# Band gap, electron affinity and ionisation energy of films that contain strontium

For 12 films that contain strontium, the band gap, electron affinity and ionisation energy shown below come from calculations with PBEsol, run in Quantum ESPRESSO. Structural relaxation was done beforehand, with PBE.

\begin{tabular}{lrrrrr}
\hline
crystal & crystal structure & film & band gap (eV) & electron affinity (eV) & ionisation energy (eV) \\
\hline
SrZrO3(100) & Pnma & 11.8 Å & 3.58 & 2.3 & 5.835 \\
SrPbCl4(11-20) & R-3m & 10.0 Å & 4.02 & 2.8 & 6.863 \\
SrCaTeS(11-20) & R3m & 11.0 Å & 1.59 & 2.7 & 4.242 \\
SrCdGeTe4(100) & – & 13 Å, Te at the surface & 0.58 & 4.9 & 5.431 \\
BaSrH4(101) & P4/mmm & 14.1 Å & 1.06 & 2.9 & 4.000 \\
Sr2SO(11-20) & R-3m & 5.9 Å & 1.48 & 2.4 & 3.883 \\
Sr2ZrHfO6(001) & P2\_1/c & 8.8 Å & 3.55 & 2.3 & 5.802 \\
SrSnSe2(11-20) & R-3m & 8.8 Å & 1.53 & 2.6 & 4.143 \\
BaSrO2(11-20) & R-3m & 9.6 Å & 1.51 & 1.3 & 2.849 \\
BaSrF4(11-20) & R-3m & 4.3 Å & 5.82 & 1.1 & 6.925 \\
Sr3Cd3Ge3Te8Se4(100) & – & 13 Å, Se at the surface & 0.69 & 4.7 & 5.423 \\
SrF2(111) & fluorite & 16.9 Å & 6.32 & 1.4 & 7.714 \\
\hline
\end{tabular}

By and large, the higher the ionisation energy, the larger the band gap. The tendency has exceptions, among them SrCdGeTe4(100) and BaSrO2(11-20). Although the ionisation energy of SrCdGeTe4(100) is higher, at 5.431 eV against 2.849 eV, its band gap is smaller: 0.58 eV against 1.51 eV. Looking at ionisation energy alone, SrF2(111) leads with 7.714 eV, and BaSrO2(11-20) trails with 2.849 eV.